The table lists the defect formation energy and gap between filled and empty levels of 13 point defects in crystals that contain zinc, calculated with PBEsol in GPAW.

\begin{tabular}{lrrrr}
\hline
crystal & crystal structure & defect & defect formation energy (eV) & gap between filled and empty levels (eV) \\
\hline
ZnHgS2 & Cm & Zn vacancy, +0.5\% biaxial strain in the (10-10) plane, cell of 31 atoms & 3.4 & 0.000 \\
Zn5HgTe6 & P3m1 & Zn-on-Te antisite (site 3 of 6), cell of 36 atoms & 3.4 & 0.000 \\
ZnS & P6\_3mc & Cu interstitial, cell of 33 atoms & 2.9 & 0.000 \\
Cu2ZnSnS4 & I-42m & Sn vacancy, cell of 31 atoms & 3.5 & 0.000 \\
ScZnInO4 & R3m & Sc-on-Zn antisite, cell of 28 atoms & -3.9 & 0.000 \\
MgZn2CdO4 & P3m1 & Mg interstitial, cell of 33 atoms & -0.7 & 0.363 \\
CdZnS2 & P-4m2 & Zn-on-S antisite, cell of 32 atoms & 4.1 & 0.531 \\
ZnCd3Te4 & P-43m & Cd-on-Zn antisite, cell of 32 atoms & 0.0 & 0.760 \\
Zn3CdSe2S2 & Cm & Se interstitial, +2.4\% biaxial strain in the (11-20) plane, cell of 33 atoms & 1.7 & 0.900 \\
Zn2TeSe & P-4m2 & Te-on-Se antisite, cell of 32 atoms & 0.5 & 0.998 \\
ZnCd3S4 & P3m1 & Cd-on-Zn antisite, cell of 32 atoms & 0.1 & 1.149 \\
MgZn2O3 & I-4m2 & O vacancy (next to 4 Zn), cell of 29 atoms & 3.8 & 2.271 \\
MgZnSi2N4 & P2\_1 & Mg-on-Zn antisite, cell of 32 atoms & -1.5 & 3.743 \\
\hline
\end{tabular}

The 3 crystals that contain magnesium have a mean gap between filled and empty levels of 2.126 eV. For the others, the mean is 0.434 eV. Comparing the defect formation energy with the gap between filled and empty levels for these crystals gives no clear relation. Here the defects carry no charge, and the energies are calculated for atoms exchanged with the pure elements.